Below you'll find density of states near the Fermi level and work function of 11 films that contain hafnium, as calculated with PBE in Quantum ESPRESSO. For the structures themselves, a prior relaxation with PBEsol was used.

```
crystal          crystal structure                     film  DOS within 0.2 eV of the Fermi level (states/eV per atom)  work function (eV)
HfTiSi4(010)                  Amm2                    3.6 Å                                                      1.127               4.577
HfTa3(010)                    Cmmm                    9.5 Å                                                      1.545               4.424
HfMoN2(11-20)                P-6m2                    8.9 Å                                                      0.618               3.938
Hf2Ag(001)                  I4/mmm                   17.7 Å                                                      1.077               3.839
HfTiN(010)                  Pmn2_1                   10.3 Å                                                      0.909               3.669
Hf2Ti3Si10(001)                  –  11 Å, Hf at the surface                                                      0.462               3.522
HfTiSi2(010)                     –   8 Å, Hf at the surface                                                      0.698               3.520
HfPtSi2(010)                Pmc2_1                   13.6 Å                                                      0.560               3.409
HfTa2C3(110)                     –   9 Å, Hf at the surface                                                      0.378               3.365
HfTiCN(110)                 P4/mmm                    6.7 Å                                                      0.272               3.043
HfTiN2(110)                 P4/mmm                    4.4 Å                                                      0.539               2.738
```

Of all entries, HfTa3(010) shows the highest density of states near the Fermi level, 1.545 states/eV per atom, and HfTiCN(110) the lowest, 0.272 states/eV per atom. Crystals with a larger work function mostly have a higher density of states near the Fermi level as well, though not in every case. HfMoN2(11-20) goes against this: its work function is larger than that of HfTiN(010) (3.938 eV against 3.669 eV), yet its density of states near the Fermi level is lower, 0.618 states/eV per atom against 0.909 states/eV per atom. The same thing happens with Hf2Ti3Si10(001) and HfPtSi2(010). Although Hf2Ti3Si10(001) has a larger work function (3.522 eV vs. 3.409 eV), its density of states near the Fermi level is lower, with 0.462 states/eV per atom for Hf2Ti3Si10(001) against 0.560 states/eV per atom for HfPtSi2(010).